For 8 crystals of four elements, the table reports the band gap and effective electron mass. All entries come from PBE calculations that we run in Quantum ESPRESSO. All calculations use structures that we first relax with r2SCAN.

| crystal | band gap (eV) | electron mass (mₑ) |
|---|---|---|
| SiGeN2O (Cc) | 3.96 | 0.437 |
| Zr2HfTiO8 (I-42m) | 3.45 | 2.978 |
| LaScAg2O4 (P2/m) | 2.45 | 0.677 |
| Y2ScAlO6 (P4/mmm) | 2.42 | 0.500 |
| Cs2InAgF6 (Fm-3m) | 2.10 | 0.436 |
| LaNbPb2O6 (Pmm2) | 1.92 | 0.410 |
| CsPbBrCl2 (P4/mmm) | 1.77 | 0.222 |
| CsPbBr2Cl (P4/mmm) | 1.72 | 0.218 |

A larger effective electron mass mostly goes with a larger band gap in this set. One exception is LaScAg2O4: its effective electron mass is larger than that of SiGeN2O (0.677 mₑ against 0.437 mₑ), yet its band gap is smaller (2.45 eV against 3.96 eV). The band gap ranges from 1.72 eV for CsPbBr2Cl to 3.96 eV for SiGeN2O.